For 7 films that contain magnesium I computed the ionisation energy, mean nearest-neighbour distance and minimum direct gap with r2SCAN in the unnamed code. The table gives the results.

| crystal | crystal structure | film | ionisation energy (eV) | mean nearest-neighbour distance (Å) | minimum direct gap (eV) |
|---|---|---|---|---|---|
| BaMgF4(010) | Cmc2_1 | 14.6 Å | 8.5 | 2.0726 | 7.61 |
| MgTiO3(0001) | R-3 | 9.2 Å | 6.0 | 1.8863 | 4.14 |
| MgHgS2(010) | Cm | 8.2 Å | 6.4 | 2.4225 | 2.20 |
| Mg2TeSe(10-10) | – | 7 Å, Se at the surface | 5.8 | 2.8119 | 2.16 |
| MgZn2Hg2Te5(100) | I-4m2 | 4.5 Å | 5.3 | 2.6525 | 1.80 |
| SrMg2As2(11-20) | P-3m1 | 4.4 Å | 4.4 | 2.6749 | 1.78 |
| Sr2MgSb2(010) | Cmc2_1 | 8.8 Å | 3.2 | 3.0129 | 1.20 |

BaMgF4(010) has the largest minimum direct gap in the table (7.61 eV), and Sr2MgSb2(010) has the smallest minimum direct gap (1.20 eV). Broadly, the minimum direct gap rises with the ionisation energy across the table, though not in every case. One exception is MgHgS2(010): its ionisation energy is higher than that of MgTiO3(0001) (6.4 eV against 6.0 eV), yet its minimum direct gap is smaller (2.20 eV against 4.14 eV).